We worked through 6 point defects in crystals that contain selenium in LAMMPS 22 Jul 2025, computing the maximum shift of a host atom and outward shift of the neighbours of each with Stillinger-Weber, and the results went into the table below.

| crystal | crystal structure | defect | max. shift of a host atom (Å) | mean outward shift of neighbours (Å) |
|---|---|---|---|---|
| ZnHgSeS | P3m1 | S vacancy, cell of 35 atoms | 1.53 | -0.3 |
| Cd2SeS | P3m1 | S-on-Cd antisite (next to 4 S), cell of 32 atoms | 0.29 | 0.2 |
| Zn2HgTe2Se | P3m1 | Zn-on-Hg antisite, cell of 24 atoms | 0.14 | -0.1 |
| Zn2TeSe | R3m | Te-on-Se antisite, cell of 28 atoms | 0.13 | 0.1 |
| Zn2SeS | P-4m2 | Se-on-S antisite, cell of 32 atoms | 0.07 | 0.1 |
| ZnCdTeSe | R3m | Zn-on-Te antisite, cell of 28 atoms | 0.06 | -0.1 |

Between maximum shift of a host atom and outward shift of the neighbours we found no clear relation in this table. For outward shift of the neighbours, the range ran from -0.3 Å for the S vacancy in ZnHgSeS up to 0.2 Å for the S-on-Cd antisite in Cd2SeS.